VASP 6.6.1 calculations at the optB86b-vdW level gave the density of states near the Fermi level and Fermi velocity of 8 crystals of two elements shown in the table. The geometries were taken from earlier relaxations with PBEsol. The mean atomic mass given in the table is obtained from the formula, not from the calculations.

| crystal | mean atomic mass (u) | DOS within 0.2 eV of the Fermi level (states/eV per atom) | mean Fermi velocity (×10⁵ m/s) |
|---|---|---|---|
| RuSi2 (I4/mmm) | 52.4 | 0.6 | 4.9 |
| TiAl (C2/m) | 37.4 | 0.7 | 3.3 |
| Ba2N (R-3m) | 96.2 | 0.6 | 2.8 |
| Ga3Au (Amm2) | 101.5 | 0.4 | 10.3 |
| AlNi (CsCl type) | 42.8 | 0.4 | 7.5 |
| PdSe (NiAs type) | 92.7 | 0.5 | 4.9 |
| Re2Si (I4/mmm) | 133.5 | 0.4 | 6.5 |
| ZrTi (P-3m1) | 69.5 | 1.0 | 2.5 |

The Fermi velocity and the density of states near the Fermi level tend to change in opposite directions: crystals with a higher Fermi velocity mostly have a lower density of states near the Fermi level. This does not hold for TiAl and Ba2N: TiAl has the higher Fermi velocity of the two, 3.3 ×10⁵ m/s compared with 2.8 ×10⁵ m/s, while its density of states near the Fermi level of 0.7 states/eV per atom is higher than the 0.6 states/eV per atom of Ba2N.